**Summary: minimum direct gaps of crystals that contain phosphorus**

For 21 crystals that contain phosphorus I computed the minimum direct gaps with r2SCAN0 in VASP. The table gives the results. Before these calculations, the structures were relaxed with PBEsol. The mean atomic mass is taken from the formula and is not an output of the calculations.

```
crystal       structure  minimum direct gap (eV)  mean atomic mass (u)
InP         zinc blende                    2.385                    73
In2AsP               Pm                    1.762                    84
Li4PCl             R-3m                    2.393                    16
Li3P              Fm-3m                    5.331                    13
AlBP2             P-4m2                    2.293                    25
Mg3P2             P-3m1                    3.690                    27
AlInP2            P-4m2                    3.396                    51
AlP            wurtzite                    4.214                    29
In6SbAs2P3        P-4m2                    1.579                    88
Ga2InP3            P3m1                    2.856                    58
Ga3AsP2            P3m1                    3.083                    58
B6Sb2AsP3            Pm                    2.041                    40
KMgP             P4/nmm                    3.679                    31
B3SbAsP            P3m1                    3.091                    43
Al3AsP2            P3m1                    4.229                    36
AgPO3               R3m                    4.236                    37
In3AsP2            P3m1                    1.889                    80
Ga3SbAsP           P3m1                    1.303                    73
In2AsP              R3m                    1.693                    84
Al3As2P            Imm2                    3.165                    44
Ga2AsP              R3m                    2.790                    61
```

Of all entries, Li3P shows the largest minimum direct gap, at 5.331 eV, while the smallest minimum direct gap belongs to Ga3SbAsP, at 1.303 eV. Most crystals with a larger minimum direct gap have a lower mean atomic mass. Compared with AlBP2, AlInP2 has a larger minimum direct gap (3.396 eV against 2.293 eV) and still a mean atomic mass that is higher (51 u against 25 u). InP and Li4PCl are almost equal in minimum direct gap, at 2.385 eV and 2.393 eV. Their mean atomic masses, 73 u and 16 u, are clearly apart. Averaged over the 4 crystals that contain antimony, the minimum direct gap is 2.003 eV, against 3.123 eV for the rest.